Here we have calculated the density, Poisson's ratio and band gap for 10 crystals of space group R3m, using PBE as the method and CP2K as the program, and collected the results in a table. We should keep in mind that the mean atomic mass is fixed by the formula and is therefore not a calculated result. With PBE, the calculated volumes are usually a bit larger than the measured ones, and the densities are therefore slightly low.

```
crystal     density (g/cm³)  Poisson's ratio  band gap (eV)  mean atomic mass (u)
SiSn2Pb                 5.7            0.271          0.000                   118
CrAgS2                  5.0            0.338          0.826                    56
HgCdSe2                 6.4            0.356          0.000                   118
CdZnS2                  4.3            0.331          1.216                    60
SiPb3                   7.2            0.336          0.000                   162
ZnCdSe2                 5.2            0.328          0.563                    84
AlIn3Sb2P2              4.7            0.290          0.000                    85
YZnGaO4                 5.3            0.327          2.171                    41
Hf2GeSn                 9.9            0.302          0.000                   137
GaAuTe2                 6.7            0.377          0.000                   130
```

If we sort the table by Poisson's ratio, GaAuTe2 comes out on top with 0.377, and SiSn2Pb sits at the bottom with 0.271. Sorting the table by density leaves the values of Poisson's ratio in no recognisable order, so the two appear unrelated in this set.